## The density, Debye temperature, elastic constant C44 and elastic constant C12 of crystals of two elements

Each of the 12 crystals of two elements in this table comes with its density, Debye temperature, elastic constant C44 and elastic constant C12, as calculated with r2SCAN in the unnamed code.

\begin{tabular}{lrrrrr}
\hline
crystal & structure & density (g/cm³) & elastic Debye temperature (K) & C44 (GPa) & C12 (GPa) \\
\hline
PbTe & rock salt & 8.0 & 183.39 & 15 & 6.1 \\
AlPd & CsCl type & 7.8 & 379.17 & 91 & 150.3 \\
ThAs & CsCl type & 10.5 & 213.93 & 30 & 69.2 \\
ZrTe & NiAs type & 7.5 & 319.82 & 113 & 66.9 \\
CaCu5 & P6/mmm & 6.7 & 351.47 & 51 & 71.6 \\
Li5Zr2 & R-3m & 2.6 & 274.67 & 12 & 14.3 \\
Ni7Pd & Fm-3m & 9.6 & 472.73 & 129 & 155.5 \\
ReO3 & ReO3 type & 7.4 & 610.56 & 75 & 54.7 \\
NbO2 & I4\_1/a & 5.9 & 578.88 & 92 & 125.9 \\
Co4W & I4/m & 12.1 & 434.41 & 171 & 184.3 \\
WB & I4\_1/amd & 15.6 & 571.08 & 243 & 236.9 \\
TaW7 & Im-3m & 18.9 & 367.73 & 135 & 191.6 \\
\hline
\end{tabular}

- TaW7 has the highest density in the table, at 18.9 g/cm³, and Li5Zr2 the lowest, at 2.6 g/cm³.
- Here elastic constant C12 and density go hand in hand. Where the elastic constant C12 is higher, the density is usually higher too.
- The trend does not hold for NbO2 and PbTe. With 125.9 GPa against 6.1 GPa, NbO2 is the one whose elastic constant C12 is higher, but its density is lower (5.9 g/cm³ against 8.0 g/cm³).